### Point defects in crystals that contain carbon: maximum shift of a host atom and defect formation energy

Below are the maximum shift of a host atom and defect formation energy for 11 point defects in crystals that contain carbon, calculated with PET-OMat-S as implemented in UPET.

<table>
<tr><th>crystal</th><th>crystal structure</th><th>defect</th><th>max. shift of a host atom (Å)</th><th>defect formation energy (eV)</th></tr>
<tr><td>Nb6C5N</td><td>P-31m</td><td>N-on-C antisite (site 3 of 3), cell of 36 atoms</td><td>0.02</td><td>-1.35</td></tr>
<tr><td>Ti3WC4</td><td>R-3m</td><td>C vacancy (next to 3 Ti and 3 W), cell of 31 atoms</td><td>0.06</td><td>0.04</td></tr>
<tr><td>NbC</td><td>zinc blende</td><td>H interstitial, cell of 33 atoms</td><td>0.06</td><td>0.07</td></tr>
<tr><td>Si5Ge2C3</td><td>Imm2</td><td>Si vacancy (site 2 of 3), cell of 29 atoms</td><td>1.97</td><td>0.36</td></tr>
<tr><td>TiAlMoC</td><td>P-6m2</td><td>Al-on-Mo antisite, cell of 32 atoms</td><td>0.03</td><td>1.33</td></tr>
<tr><td>TaNbCN</td><td>R3m</td><td>Nb vacancy, cell of 27 atoms</td><td>0.15</td><td>2.04</td></tr>
<tr><td>Si5SnC6</td><td>P3m1</td><td>Si-on-C antisite (site 5 of 6), cell of 36 atoms</td><td>0.29</td><td>2.18</td></tr>
<tr><td>Si7C</td><td>Cm</td><td>C-on-Si antisite (site 3 of 7), cell of 32 atoms</td><td>0.33</td><td>2.40</td></tr>
<tr><td>Zn3CS</td><td>R32</td><td>S vacancy, cell of 29 atoms</td><td>0.30</td><td>2.90</td></tr>
<tr><td>HfTiNbC3</td><td>P3m1</td><td>C interstitial, cell of 25 atoms</td><td>0.34</td><td>4.11</td></tr>
<tr><td>Zr4HfC2N3</td><td>Cm</td><td>Zr interstitial, cell of 31 atoms</td><td>1.32</td><td>10.50</td></tr>
</table>

As a rough rule in this table, the defect formation energy is higher for crystals whose maximum shift of a host atom is larger, although not every pair follows it. This does not hold for the Si vacancy in Si5Ge2C3 and the S vacancy in Zn3CS: the maximum shift of a host atom of the Si vacancy in Si5Ge2C3 is larger (1.97 Å compared with 0.30 Å), but its defect formation energy is lower, 0.36 eV against 2.90 eV.

The 3 crystals that contain silicon have a mean maximum shift of a host atom of 0.86 Å, against 0.29 Å for the rest. Of all the entries, the Si vacancy in Si5Ge2C3 shows the largest maximum shift of a host atom (1.97 Å) and the N-on-C antisite in Nb6C5N the smallest (0.02 Å).

For all of these, the defects are neutral and the energies are referenced to atoms exchanged with the pure elements.